**Mean nearest-neighbour distance, formation energy, density and maximum zone-centre phonon frequency without LO shift for crystals that contain tellurium**

Below are 8 crystals that contain tellurium with their mean nearest-neighbour distance, formation energy, density and maximum zone-centre phonon frequency without LO shift. Each value was computed in UPET at the PET-OMat-S+D3(BJ) level.

| crystal | structure | mean nearest-neighbour distance (Å) | formation energy (eV/atom) | density (g/cm³) | max. phonon at Γ, no LO shift (cm⁻¹) |
|---|---|---|---|---|---|
| InBi2SbTe6 | Pm | 3.0306 | −0.206 | 7.35 | 154.2 |
| HgPbTe2 | P3m1 | 2.8973 | −0.046 | 7.33 | 136.1 |
| Sb6Te4Se3S2 | Cm | 2.8692 | −0.213 | 6.06 | 201.2 |
| ZnPbTe2 | P3m1 | 2.8154 | −0.245 | 6.16 | 185.1 |
| ScInTeSe2 | R3m | 2.7510 | −0.919 | 5.72 | 246.0 |
| AlGa4In3Te8 | P3m1 | 2.6690 | −0.289 | 5.46 | 371.1 |
| Sc2Sb2Te3S3 | Cm | 2.6549 | −0.922 | 5.06 | 296.7 |
| Ga3In3Te4Se2 | Cm | 2.6330 | −0.345 | 5.43 | 267.2 |

Top of the range in density: InBi2SbTe6, 7.35 g/cm³. Bottom: Sc2Sb2Te3S3, 5.06 g/cm³. A larger mean nearest-neighbour distance usually goes with a higher density in this table. Compare Sb6Te4Se3S2 and ZnPbTe2. Sb6Te4Se3S2 has the larger mean nearest-neighbour distance, 2.8692 Å against 2.8154 Å. Its density, 6.06 g/cm³, is still lower than the 6.16 g/cm³ of ZnPbTe2.